**Calculated minimum direct gap and electron affinity of sheets that contain tungsten**

The table covers 8 sheets that contain tungsten. Each row gives the minimum direct gap and electron affinity as calculated with PBE0@PBE in GPAW. These runs start from structures that had already been relaxed with rev-vdW-DF2.

```
crystal                            form  minimum direct gap (eV)  electron affinity (eV)
WO2        turned 180°, O over a hollow                     3.11                     4.2
WS2                            4 layers                     2.98                     3.4
WMoS4                          2 layers                     2.86                     3.5
WSe2                           4 layers                     2.84                     3.2
W2SeS3                         4 layers                     2.69                     3.2
WMoTe2Se2                  single layer                     2.40                     3.0
WMoTe4                     single layer                     2.26                     3.0
WTe2                           2 layers                     2.26                     3.1
```

There is a tendency for the electron affinity to be larger where the minimum direct gap is larger. The trend breaks for WMoTe2Se2 and WTe2. Although WMoTe2Se2 has the larger minimum direct gap of the two (2.40 eV and 2.26 eV), its electron affinity is smaller, at 3.0 eV against 3.1 eV.